The table holds 16 zinc-doped crystals with their substitution energy and change in volume per atom, all calculated with PET-MAD-S 1.6 using UPET 0.3.1.

```
crystal      crystal structure                      defect  substitution energy (eV)  change in volume (%)
Al4CuRh                   I422  Zn-doped, cell of 24 atoms                      0.42                 0.479
ZrCdCu2                Heusler  Zn-doped, cell of 32 atoms                     −0.16                 0.451
ThRhSi3                   I4mm  Zn-doped, cell of 25 atoms                      0.07                 0.392
Rh                         fcc  Zn-doped, cell of 27 atoms                     −0.59                −0.059
GaMo3                    Pm-3n  Zn-doped, cell of 32 atoms                      0.62                −0.183
SrTe                 rock salt  Zn-doped, cell of 32 atoms                      4.21                −0.232
BaHg                 CsCl type  Zn-doped, cell of 32 atoms                      0.84                −0.333
YPt2Ge2                   Cmme  Zn-doped, cell of 30 atoms                     −0.23                −0.388
YGa3Pt                   I-4m2  Zn-doped, cell of 25 atoms                      0.19                −0.394
NbAl12                    Im-3  Zn-doped, cell of 26 atoms                      0.21                −0.452
GaIn2SbAs2                P3m1  Zn-doped, cell of 24 atoms                      0.46                −0.536
Ga4In2Sb3P3               Pmm2  Zn-doped, cell of 24 atoms                      0.26                −0.712
Ca2LiTl                Heusler  Zn-doped, cell of 32 atoms                      0.99                −0.788
InPt5P                  P4/mmm  Zn-doped, cell of 28 atoms                      0.28                −1.219
AlInP2                   I-42d  Zn-doped, cell of 32 atoms                      0.29                −1.406
Ti                         fcc  Zn-doped, cell of 27 atoms                     −0.70                −1.755
```

I get the lowest substitution energy for Zn-doped Ti (−0.70 eV) and the highest substitution energy for Zn-doped SrTe (4.21 eV). I checked whether the change in volume per atom tracks the substitution energy, and in this set it does not in any clear way. These are neutral defects, and their energies assume atoms are exchanged with the pure elements.